**Results for crystals with the antifluorite structure: lattice parameters a**

We calculated the lattice parameters a of 14 crystals with the antifluorite structure with PBE, using VASP, and collected the results in this table. No calculation is needed for the mean atomic mass, since the formula fixes it.

```
crystal  mean atomic mass (u)  a (Å)
Sn2S                       90   6.96
Cs2Mg                      97   9.81
Co2F                       46   5.31
K2Os                       89   7.94
Ga2Cd                      84   6.52
Hg2Si                     143   6.55
Be2C                       10   4.33
Ni2Cu                      60   5.43
Ta2Si                     130   6.05
Ga2N                       51   5.68
Be2Au                      72   5.48
Ca2Ir                      91   6.90
Rb2Ir                     121   8.05
Al2Cu                      39   5.79
```

The largest lattice parameter a in the table belongs to Cs2Mg, at 9.81 Å, and the smallest lattice parameter a belongs to Be2C, at 4.33 Å. Crystals with a higher mean atomic mass tend to have a larger lattice parameter a as well.

Ta2Si and K2Os go against the trend. With 130 u against 89 u, Ta2Si has the higher mean atomic mass, yet its lattice parameter a of 6.05 Å is smaller than the 7.94 Å of K2Os. Hg2Si breaks the pattern too when set against Cs2Mg. Its mean atomic mass is higher (143 u compared with 97 u), but the lattice parameter a of Hg2Si (6.55 Å) is smaller than that of Cs2Mg (9.81 Å).